# Crystals of three elements: net spin moments per atom

This exercise uses 8 crystals of three elements. Their net spin moments per atom come from calculations with LDA in SIESTA 5.4.2. All structures were first relaxed. This was done with PBEsol. Note the mean atomic mass column. It is taken from the formula, not from the calculations.

| crystal | structure | mean atomic mass (u) | net moment per atom (μB) |
|---|---|---|---|
| CdNiO2 | R-3m | 51 | 0.000 |
| TaVSe5 | I4mm | 90 | 0.000 |
| Y3Ni13B2 | P6/mmm | 58 | 0.000 |
| Co8Si7Ge | Cm | 46 | 0.011 |
| Ti3VO8 | Cmmm | 27 | 0.083 |
| VSnSe4 | Pc | 81 | 0.169 |
| CoNiCu2 | Imm2 | 61 | 0.452 |
| MnCo2Pd5 | Cmmm | 88 | 1.127 |

Take the 3 crystals that contain cobalt. Their net spin moment per atom is 0.530 μB on average. The remaining crystals average 0.050 μB. The net spin moment per atom and the mean atomic mass show no clear relation in this table.